# Crystals that contain strontium: volume per atom and density

Here we collect the volume per atom and density of 13 crystals that contain strontium. The values come from calculations with PBE, run in the unnamed plane-wave code. The formula alone gives the mean atomic mass. No calculation is needed for it.

| crystal | structure | volume per atom (Å³) | density (g/cm³) | mean atomic mass (u) |
|---|---|---|---|---|
| SrW2 | P-3m1 | 22.8 | 11.05 | 152 |
| SrTlW | P4/mmm | 34.4 | 7.65 | 159 |
| SrSn3Te4 | I4/mmm | 34.4 | 5.76 | 119 |
| Sr3Re | Cu3Au type | 32.4 | 5.75 | 112 |
| Sr2Tl3 | Pm-3m | 46.3 | 5.66 | 158 |
| SrCo2 | P6/mmm | 20.5 | 5.55 | 68 |
| Sr4HfO | P6/mmm | 33.9 | 4.45 | 91 |
| SrZr2O3 | P4/mmm | 21.3 | 4.13 | 53 |
| SrAlO | P4/mmm | 18.7 | 3.87 | 44 |
| Sr3CuH2 | P6/mmm | 25.4 | 3.58 | 55 |
| SrSi3 | P6_3/mmc | 21.5 | 3.33 | 43 |
| Sr2Ca | P4mm | 52.5 | 2.27 | 72 |
| Sr2Ca | P4/mmm | 53.0 | 2.25 | 72 |

Crystals with a higher mean atomic mass mostly have a higher density as well. Sr2Ca (P4/mmm) and SrAlO go against this trend. Sr2Ca (P4/mmm) has the higher mean atomic mass of the two, 72 u against 44 u. Yet its density is lower: 2.25 g/cm³ against 3.87 g/cm³.

Sr2Ca (P4/mmm) has heavier atoms, yet it is less dense than SrAlO. Its atoms take up more room, at 53.0 Å³ against 18.7 Å³. That accounts for the difference. The lowest density belongs to Sr2Ca (P4/mmm) (2.25 g/cm³). The highest belongs to SrW2 (11.05 g/cm³).